### A table of density, formation energy and mean nearest-neighbour distance for crystals that contain titanium

Below are 10 crystals that contain titanium with their density, formation energy and mean nearest-neighbour distance, calculated with PBE using VASP 6.6.1. No calculation was needed for the mean atomic mass. It is fixed by each formula.

```json
[
  {"crystal": "HfTiPb2O6 (I4/m)", "density (g/cm³)": 9.199, "formation energy (eV/atom)": -2.436, "mean atomic mass (u)": 73.7, "mean nearest-neighbour distance (Å)": 2.1367},
  {"crystal": "ZrTiPt2Si4 (Pm)", "density (g/cm³)": 8.687, "formation energy (eV/atom)": -0.628, "mean atomic mass (u)": 80.2, "mean nearest-neighbour distance (Å)": 2.5754},
  {"crystal": "HfTiCr2N4 (P2/m)", "density (g/cm³)": 8.232, "formation energy (eV/atom)": -1.099, "mean atomic mass (u)": 48.3, "mean nearest-neighbour distance (Å)": 2.1124},
  {"crystal": "HfTiSiGe (Pmm2)", "density (g/cm³)": 7.987, "formation energy (eV/atom)": -0.446, "mean atomic mass (u)": 81.8, "mean nearest-neighbour distance (Å)": 2.6449},
  {"crystal": "TiAg2WO6 (R3)", "density (g/cm³)": 7.502, "formation energy (eV/atom)": -1.739, "mean atomic mass (u)": 54.3, "mean nearest-neighbour distance (Å)": 1.9757},
  {"crystal": "Hf2TiGeO8 (Pmmm)", "density (g/cm³)": 7.298, "formation energy (eV/atom)": -2.888, "mean atomic mass (u)": 50.5, "mean nearest-neighbour distance (Å)": 1.9815},
  {"crystal": "TiWSnTe6 (Cm)", "density (g/cm³)": 6.993, "formation energy (eV/atom)": -0.237, "mean atomic mass (u)": 124.0, "mean nearest-neighbour distance (Å)": 2.7900},
  {"crystal": "TiGeSe4 (Cmmm)", "density (g/cm³)": 5.080, "formation energy (eV/atom)": -0.450, "mean atomic mass (u)": 72.7, "mean nearest-neighbour distance (Å)": 2.5416},
  {"crystal": "ZrTi2VO8 (Cmm2)", "density (g/cm³)": 4.545, "formation energy (eV/atom)": -2.916, "mean atomic mass (u)": 30.5, "mean nearest-neighbour distance (Å)": 1.9261},
  {"crystal": "ZrTi3O8 (Pm)", "density (g/cm³)": 2.786, "formation energy (eV/atom)": -3.124, "mean atomic mass (u)": 30.2, "mean nearest-neighbour distance (Å)": 1.8720}
]
```

By formation energy, TiWSnTe6 comes out on top with -0.237 eV/atom and ZrTi3O8 at the bottom with -3.124 eV/atom. There is a clear tendency here. Where the mean nearest-neighbour distance is larger, the formation energy is usually higher too. HfTiPb2O6 and HfTiCr2N4 are an exception. HfTiPb2O6 has a larger mean nearest-neighbour distance than HfTiCr2N4 (2.1367 Å and 2.1124 Å), but a lower formation energy (-2.436 eV/atom and -1.099 eV/atom). Compare HfTiPb2O6 and HfTiCr2N4. Their mean nearest-neighbour distance is nearly equal, 2.1367 Å and 2.1124 Å, while their formation energy clearly differs, -2.436 eV/atom and -1.099 eV/atom.